Listed are 6 point defects in crystals that contain molybdenum with their density of states near the Fermi level, change in volume per atom and distance to the site's neighbours, as calculated by HSEsol in the unnamed plane-wave code.

| crystal | crystal structure | defect | DOS within 0.4 eV of the Fermi level (states/eV per atom) | change in volume (%) | mean distance to neighbours (Å) |
|---|---|---|---|---|---|
| Ga2Mo2C | P6_3/mmc | 25% V | 0.35 | -2.92 | 1.996 |
| Nb2AlMo2C3 | P6_3/mmc | 6.25% W | 0.35 | 0.01 | 2.060 |
| MoN | WC type | Bi-doped, cell of 36 atoms | 0.40 | 3.82 | 2.383 |
| V5Mo | P-3m1 | Hf-doped, cell of 36 atoms | 0.89 | 2.07 | 2.712 |
| Ir3Mo | P6_3/mmc | 25% Nb | 0.43 | 0.76 | 2.717 |
| Al2WMo5 | P-4m2 | Mn-doped, cell of 32 atoms | 0.38 | -1.12 | 2.814 |

The change in volume per atom and the density of states near the Fermi level tend to rise together, with a larger change in volume per atom usually accompanied by a higher density of states near the Fermi level. One departure from this is found for Nb2AlMo2C3 with 6.25% W compared with Mn-doped Al2WMo5. The change in volume per atom is larger for Nb2AlMo2C3 with 6.25% W (0.01 % against -1.12 %), but the density of states near the Fermi level is lower (0.35 states/eV per atom against 0.38 states/eV per atom).